**Films with (010) faces that contain oxygen: calculated surface energy and minimum direct gap**

For 9 films with (010) faces that contain oxygen, the surface energy and minimum direct gap given in the table were obtained from PBEsol calculations performed with Quantum ESPRESSO.

```
crystal	crystal structure	film	surface energy (J/m²)	minimum direct gap (eV)
CsO(010)	Immm	9.5 Å	0.180	1.21
TeO2(010)	P2_12_12_1	7.4 Å	0.357	3.11
Li2TiO3(010)	C2/c	4.3 Å	2.328	2.28
Si2N2O(010)	Cmc2_1	8.3 Å	2.177	3.11
HfTiO4(010)	P2_1/m	3.8 Å	0.504	4.18
Y2HfGeO7(010)	Cm	13.9 Å	1.236	3.74
PbSO3(010)	P2_1/m	5.3 Å	0.300	3.40
SrSO3(010)	P2_1/m	7.9 Å	0.592	3.99
SiO2(010)	Pna2_1	14.1 Å	2.008	3.84
```

Among the crystals in the table, Li2TiO3(010) has the highest surface energy (2.328 J/m²), whereas CsO(010) has the lowest (0.180 J/m²). Within this table, the minimum direct gap and the surface energy show no clear relation to each other.